**Exercise: comparing band gaps across crystals of space group R32**

Using PBE as implemented in FLEUR, the band gaps were calculated for 19 crystals of space group R32. The results are shown below. Unlike the other columns, the mean atomic mass comes straight from the formula and not from the calculations.

```
crystal    mean atomic mass (u)  band gap (eV)
Cr3Mo3Si2                 62.50          0.000
LaAl2BiO6                 49.78          2.692
AlInS3                    47.60          1.289
MgGeO3                    28.99          2.757
LaYGa2O6                  46.33          3.505
Ru11Mo                   100.64          0.000
AlGaO3                    28.94          3.748
ScInO3                    41.55          2.813
ScGaO3                    32.54          3.712
Ag3Au2Bi                 154.42          0.000
MgZrAl2O6                 26.55          3.742
ScAlO3                    23.99          4.348
LuYAl2O6                  41.38          5.250
MgSnO3                    38.20          2.159
Ta3Nb3Pb2                154.50          0.000
Ag5Bi                    124.72          0.000
GaInS3                    56.14          0.166
Au5Bi                    198.97          0.000
Zn5Ge                     66.59          0.000
```

Crystals with a larger band gap mostly have a lower mean atomic mass. A case that runs against it is LaYGa2O6, whose band gap of 3.505 eV exceeds the 2.159 eV of MgSnO3, while its mean atomic mass of 46.33 u is higher than the value for MgSnO3, 38.20 u. When one element is replaced by the one below it in the periodic table, the band gap goes down each time (ScAlO3 4.348 eV, ScGaO3 3.712 eV, ScInO3 2.813 eV). Measured band gaps are usually larger than those obtained with PBE.